### Band gap and electron affinity: results for films that contain gallium

For 8 films that contain gallium, band gap and electron affinity were calculated with rSCAN using VASP. The results are listed below. Geometries come from an earlier relaxation with PBE.

```
crystal,crystal structure,film,band gap (eV),electron affinity (eV)
GaAlN2(11-20),R3m,6.3 Å,2.30,3.7
GaP(0001),R-3m,6.4 Å,2.02,3.1
AgGaS2(110),I-42d,8.2 Å,1.91,4.3
GaAgSbCl(11-20),R3m,8.7 Å,1.70,3.8
Al2Ga3As5(100),Imm2,8.1 Å,1.41,4.0
Al3Ga2As5(11-20),R3m,8.1 Å,1.39,4.1
GaInBiAs(11-20),R3m,8.9 Å,0.69,4.0
AlGaPN(11-20),P3m1,10.6 Å,0.67,4.7
```

Crystals with a larger band gap mostly have a smaller electron affinity. AgGaS2(110) and GaInBiAs(11-20) do not fit this pattern. Band gap is larger for AgGaS2(110) (1.91 eV against 0.69 eV), while its electron affinity is larger (4.3 eV against 4.0 eV). Averaged over the 3 crystals that contain arsenic, band gap is 1.16 eV. Over the other crystals it is 1.72 eV. Values of band gap range from 0.67 eV for AlGaPN(11-20) to 2.30 eV for GaAlN2(11-20).